### Calculated lattice parameter a, density of states near the Fermi level and density of crystals of space group P4/mmm that contain arsenic

The table lists lattice parameter a, density of states near the Fermi level and density for 6 crystals of space group P4/mmm that contain arsenic, calculated with PBE in SIESTA. The mean atomic mass is not a calculated result. It follows from the formula.

```
crystal   mean atomic mass (u)  a (Å)  DOS within 0.2 eV of the Fermi level (states/eV per atom)  density (g/cm³)
Mg2AsH                      31   4.29                                                       0.09              3.1
AlPbAsSe                    97   4.15                                                       0.24              6.5
AlSnAsSe                    75   4.06                                                       0.25              5.3
Ag6AsP                      94   4.13                                                       0.34              8.9
CdPd5As                    103   4.05                                                       0.35             10.2
Li6AsP                      18   3.93                                                       0.46              2.0
```

As a rule, where the density of states near the Fermi level is higher, the lattice parameter a is smaller. Exceptions exist, among them Ag6AsP and AlSnAsSe. The density of states near the Fermi level of Ag6AsP is higher (0.34 states/eV per atom versus 0.25 states/eV per atom), while its lattice parameter a is larger (4.13 Å versus 4.06 Å). The largest lattice parameter a belongs to Mg2AsH (4.29 Å), the smallest to Li6AsP (3.93 Å).